Calculated band gap and density for crystals of space group C2 that contain sulfur

Below are the band gap and density of 14 crystals of space group C2 that contain sulfur. The calculations used PBEsol as implemented in VASP 6.6.1.

| crystal | band gap (eV) | density (g/cm³) |
|---|---|---|
| Li6HS2Cl | 3.142 | 1.415 |
| Na6HS2Cl | 2.554 | 1.556 |
| SiGeS2O2 | 2.392 | 2.916 |
| K6HS2Cl | 2.227 | 1.486 |
| KInP2S7 | 2.076 | 2.688 |
| Zr2HfTiSO7 | 1.873 | 5.245 |
| Zr2Se3S | 1.392 | 4.061 |
| Sc2Cu2SeS3 | 1.101 | 3.870 |
| Zn2Cu4SiGeS8 | 0.909 | 4.303 |
| Ti2RuSeS2 | 0.000 | 6.290 |
| Cu3SbTe2S2 | 0.000 | 5.754 |
| Ni4WMo3S16 | 0.000 | 5.349 |
| CdCu2SnSe2S2 | 0.000 | 5.388 |
| Tl2Fe2Ni2TeS3 | 0.000 | 7.585 |

Averaged over the 3 crystals that contain chlorine, the band gap is 2.641 eV. For the rest it is 0.886 eV. Compared pair by pair, the crystal whose band gap is larger usually has the lower density. Zr2HfTiSO7 and Sc2Cu2SeS3 run counter to this tendency. The band gap of Zr2HfTiSO7 (1.873 eV) exceeds that of Sc2Cu2SeS3 (1.101 eV), whereas the density of Zr2HfTiSO7 (5.245 g/cm³) is higher than that of Sc2Cu2SeS3 (3.870 g/cm³).